## Calculated band gap and Young's modulus for crystals that contain oxygen

The band gap and Young's modulus shown for the following 16 crystals that contain oxygen were obtained by calculation, with SG4 as the method and VASP 6.6.1 as the code.

| crystal | structure | band gap (eV) | Young's modulus (GPa) |
|---|---|---|---|
| ReO3 | ReO3 type | 0.000 | 336.82 |
| CaGeO3 | cubic perovskite | 0.874 | 308.11 |
| SrGeO3 | cubic perovskite | 0.206 | 307.73 |
| MgAl2O4 | spinel | 5.202 | 251.44 |
| BaZrO3 | cubic perovskite | 3.179 | 244.35 |
| Mg2Al3GaO8 | R-3m | 4.411 | 239.61 |
| SnO2 | rutile | 0.916 | 227.35 |
| MgAlGaO4 | Imma | 3.898 | 227.13 |
| TeO3 | R-3c | 1.345 | 225.54 |
| MgGa2O4 | spinel | 3.269 | 201.97 |
| Ca2MgO3 | P-3m1 | 3.912 | 196.84 |
| SnO2 | Pbca | 1.206 | 187.00 |
| SnO2 | I4_1/amd | 1.545 | 135.27 |
| AlInO2 | I4mm | 2.286 | 94.52 |
| AlIn3O4 | Amm2 | 1.248 | 63.07 |
| InO | I4/mmm | 0.575 | 60.22 |

No clear trend links the Young's modulus to the band gap in the data shown.